This entry records density and volume per atom of 8 crystals of two elements. The values were calculated with BLYP, using VASP. The mean atomic mass was derived from the formula alone.

```
crystal	density (g/cm³)	mean atomic mass (u)	volume per atom (Å³)
PtSe (WC type)	10.95	137	20.79
PbS (WC type)	6.76	120	29.38
TaF3 (ReO3 type)	5.47	59	18.06
CuO (C2/c)	5.64	40	11.70
CoO (R-3m)	6.29	37	9.89
MgS (rock salt)	2.54	28	18.44
Al2O3 (R-3c)	3.80	20	8.92
MgB2 (P6/mmm)	2.61	15	9.74
```

In volume per atom, the table spanned 8.92 Å³ (Al2O3) to 29.38 Å³ (PbS). In most pairs of crystals, the one with the higher mean atomic mass also had the larger volume per atom. Against this tendency, CuO had a higher mean atomic mass than MgS (40 u and 28 u) but a smaller volume per atom (11.70 Å³ and 18.44 Å³). Of the crystals listed, 3 contain oxygen. Their mean volume per atom was 10.17 Å³, that of the others 19.28 Å³.